# Films with (010) faces: calculated surface energy and minimum direct gap

The following table gives the surface energy and minimum direct gap for 17 films with (010) faces. These values come from PBEsol calculations carried out in Quantum ESPRESSO.

```
crystal           crystal structure    film  surface energy (J/m²)  minimum direct gap (eV)
YTlBr4(010)                    Cmmm  20.9 Å                  0.031                    2.839
ZnBeHgTe3(010)                   Cm   4.3 Å                  0.248                    1.859
Pb2O3(010)                     Cmcm  11.1 Å                  0.346                    1.319
AlIn4Sb3As2(010)                 Cm   6.7 Å                  0.524                    0.569
AlGaInP3(010)                  Imm2   4.0 Å                  0.682                    1.669
GaIn2P3(010)                   Imm2  12.1 Å                  0.727                    1.115
ZrTiS4(010)                  P2_1/m   7.3 Å                  0.743                    1.017
CaH2(010)                      Pnma   8.8 Å                  0.763                    3.177
HfTiO4(010)                      Pc  15.8 Å                  0.780                    3.319
ZrO2(010)                      Pnma   3.4 Å                  0.996                    4.462
MgZn2O3(010)                   Imm2  19.4 Å                  1.062                    1.551
YNbO4(010)                     C2/c   5.5 Å                  1.293                    4.042
Na3In2CoO6(010)                C2/m  14.1 Å                  1.304                    0.599
TaAlO4(010)                    Pbcn  11.3 Å                  1.359                    3.422
ZnGeN2(010)                  P2_1/c   6.4 Å                  1.397                    1.592
GaInN2(010)                      Cm   6.7 Å                  1.501                    0.933
HfO2(010)                    Pca2_1  10.0 Å                  1.997                    3.692
```

The minimum direct gap and the surface energy show no clear relation in this set. Values of the surface energy lie between 0.031 J/m², for YTlBr4(010), and 1.997 J/m², for HfO2(010).